I calculated the band gap, volume per atom and density for 6 crystals that contain zirconium with r2SCAN, using the unnamed plane-wave code, and list the results below. The mean atomic mass column comes from the formula alone, not from the calculations.

\begin{tabular}{lrrrrr}
\hline
crystal & structure & band gap (eV) & mean atomic mass (u) & volume per atom (Å³) & density (g/cm³) \\
\hline
Zr2Rh & I4/mcm & 0.0 & 95 & 19.85 & 7.955 \\
Zr2Si & I4/mcm & 0.0 & 70 & 19.40 & 6.008 \\
ZrTi & P-6m2 & 0.0 & 70 & 20.37 & 5.670 \\
Lu2Zr2O7 & Fd-3m & 2.8 & 59 & 12.77 & 7.617 \\
ZrSiO4 & I4\_1/a & 4.8 & 31 & 9.86 & 5.147 \\
ZrTiSi2O8 & Immm & 1.8 & 27 & 9.70 & 4.612 \\
\hline
\end{tabular}

I find a mean band gap of 3.1 eV for the 3 crystals that contain oxygen and of 0.0 eV for the remainder. Where the band gap is larger, the mean atomic mass tends to be lower. Lu2Zr2O7 goes against this. Its band gap is larger than that of ZrTiSi2O8 (2.8 eV against 1.8 eV), yet its mean atomic mass is higher (59 u against 27 u).